Crystals that contain nitrogen: calculated mean nearest-neighbour distance and density

Calculations with VASP at the SCAN level yielded the mean nearest-neighbour distance and density reported below for 11 crystals that contain nitrogen. The mean atomic mass requires no calculation, as it is fixed by the chemical formula.

```
crystal               mean nearest-neighbour distance (Å)  density (g/cm³)  mean atomic mass (u)
Hf5NbN6 (P-3m1)                                      2.23           13.166                 89.12
Zr2Hf2TiN5 (R-3m)                                    2.23            9.668                 65.73
NbMoN2 (P-3m1)                                       2.19            8.702                 54.22
Zr3CN2 (P-3m1)                                       2.29            7.011                 52.28
Zr2TiMo2N5 (R-3m)                                    2.19            7.644                 49.23
InAlN2 (R3m)                                         1.95            5.479                 42.45
Al3Ga2InP5N (Cm)                                     2.23            3.632                 42.01
LiZnN (half-Heusler)                                 2.11            4.988                 28.78
NaSiNO (R3m)                                         1.77            2.103                 20.27
MgSiN2 (R3m)                                         1.78            3.105                 20.10
AlB2PN2 (P3m1)                                       1.65            3.130                 17.93
```

In general, a higher mean atomic mass goes along with a larger mean nearest-neighbour distance in this set. Not all pairs follow the trend. For NbMoN2, the mean atomic mass is higher than for Al3Ga2InP5N (54.22 u against 42.01 u), while the mean nearest-neighbour distance of NbMoN2 (2.19 Å) is smaller than that of Al3Ga2InP5N (2.23 Å).

A further exception concerns Hf5NbN6 and Zr3CN2: although Hf5NbN6 has the higher mean atomic mass (89.12 u against 52.28 u), its mean nearest-neighbour distance of 2.23 Å is smaller than the 2.29 Å found for Zr3CN2. The mean nearest-neighbour distance ranges from 1.65 Å for AlB2PN2 to 2.29 Å for Zr3CN2.